The distance to the site's neighbours and substitution energy of germanium-doped crystals from calculation

This table covers 8 germanium-doped crystals. For each of them it gives the distance to the site's neighbours and substitution energy. The values come from r2SCAN calculations run in the unnamed plane-wave code.

| crystal | crystal structure | defect | mean distance to neighbours (Å) | substitution energy (eV) |
|---|---|---|---|---|
| InTe | rock salt | Ge-doped, cell of 32 atoms | 3.047 | 0.9 |
| Al5Mo | P6_322 | Ge-doped, cell of 36 atoms | 2.780 | 0.7 |
| SrGa2Au2 | Cmme | Ge-doped, cell of 30 atoms | 2.626 | 0.2 |
| Na4HgP2 | R-3m | Ge-doped, cell of 28 atoms | 2.483 | 1.7 |
| ZnS | P6_3mc | Ge-doped, cell of 48 atoms | 2.445 | 4.5 |
| Ga2CuAsSe2 | I-4m2 | Ge-doped, cell of 54 atoms | 2.382 | 1.0 |
| MgO | rock salt | Ge-doped, cell of 54 atoms | 2.234 | 6.0 |
| SiC | P6_3mc | Ge-doped, cell of 48 atoms | 2.142 | 5.2 |

The substitution energy ranges from 0.2 eV for Ge-doped SrGa2Au2 to 6.0 eV for Ge-doped MgO. Crystals with a higher substitution energy mostly have a smaller distance to the site's neighbours. Compare Ge-doped InTe with Ge-doped SrGa2Au2. Ge-doped InTe has the higher substitution energy of the two, 0.9 eV against 0.2 eV. Its distance to the site's neighbours is still larger, 3.047 Å against 2.626 Å. This pair is an exception.

The energies are for neutral defects. The pure elements serve as the source and sink of exchanged atoms.